**Computed interlayer binding energy and mean nearest-neighbour distance of sheets that contain gallium**

Listed below are 7 sheets that contain gallium. For each, the interlayer binding energy and mean nearest-neighbour distance were obtained by calculation with PET-MAD-S 1.6+D3(BJ) in UPET.

```
crystal                           form  binding energy of the two layers (J/m²)  mean nearest-neighbour distance (Å)
GaInTe2  turned 180°, Te over a hollow                                    0.271                                2.685
GaInSe2           parallel, Se over Ga                                    0.292                                2.558
Ga2TeSe        turned 180°, Se over Te                                    0.165                                2.497
GaInSeS      parallel, S over a hollow                                    0.301                                2.494
GaSe     turned 180°, Se over a hollow                                    0.292                                2.448
GaInS2       parallel, S over a hollow                                    0.302                                2.433
GaS          parallel, S over a hollow                                    0.298                                2.329
```

Of all crystals listed, GaInS2 has the highest interlayer binding energy (0.302 J/m²) and Ga2TeSe the lowest (0.165 J/m²). Crystals with a larger mean nearest-neighbour distance tend to have a lower interlayer binding energy. A counterexample is provided by GaInTe2 and Ga2TeSe. The mean nearest-neighbour distance is 2.685 Å for GaInTe2 and 2.497 Å for Ga2TeSe, so that of GaInTe2 is larger. The interlayer binding energy is 0.271 J/m² for GaInTe2 and 0.165 J/m² for Ga2TeSe, so that of GaInTe2 is higher.